Survey of films that contain titanium with respect to density of states near the Fermi level and work function

Calculations with LDA in GPAW were carried out for 13 films that contain titanium. The table gives the resulting density of states near the Fermi level and work function. Prior to these calculations, all structures were relaxed with PBE.

| crystal | crystal structure | film | DOS within 0.2 eV of the Fermi level (states/eV per atom) | work function (eV) |
|---|---|---|---|---|
| TiIrO4(010) | Cmmm | 6.5 Å | 0.64 | 6.515 |
| TiMnSb2(11-20) | P-3m1 | 4.0 Å | 0.64 | 5.122 |
| TiGa2Co3(110) | – | 12 Å, Ti at the surface | 0.83 | 4.869 |
| TiTaSi4(100) | Amm2 | 7.1 Å | 0.48 | 4.860 |
| TiAlRe2(010) | – | 9 Å, Al at the surface | 0.75 | 4.816 |
| TiSi2(001) | Cmcm | 8.9 Å | 0.37 | 4.680 |
| TiPtSi2(100) | Pmn2_1 | 8.1 Å | 0.49 | 4.672 |
| Ti3Al2Ga(001) | P2/m | 13.9 Å | 1.11 | 4.573 |
| TiSiGe(001) | C2/c | 10.9 Å | 0.70 | 4.188 |
| HfTiSi2(010) | – | 10 Å, Hf at the surface | 0.71 | 4.176 |
| TiC(110) | rock salt | 6.1 Å | 0.24 | 3.983 |
| TiSi(010) | Cmmm | 12.5 Å | 0.69 | 3.808 |
| Ti2NbN3(010) | Immm | 6.5 Å | 0.44 | 3.390 |

Of the crystals in the table, Ti3Al2Ga(001) has the highest density of states near the Fermi level at 1.11 states/eV per atom, and TiC(110) the lowest at 0.24 states/eV per atom. No clear relation between the work function and the density of states near the Fermi level can be seen in this table. For TiGa2Co3(110) and TiTaSi4(100), the work function values of 4.869 eV and 4.860 eV are nearly equal, whereas the density of states near the Fermi level values of 0.83 states/eV per atom and 0.48 states/eV per atom are not.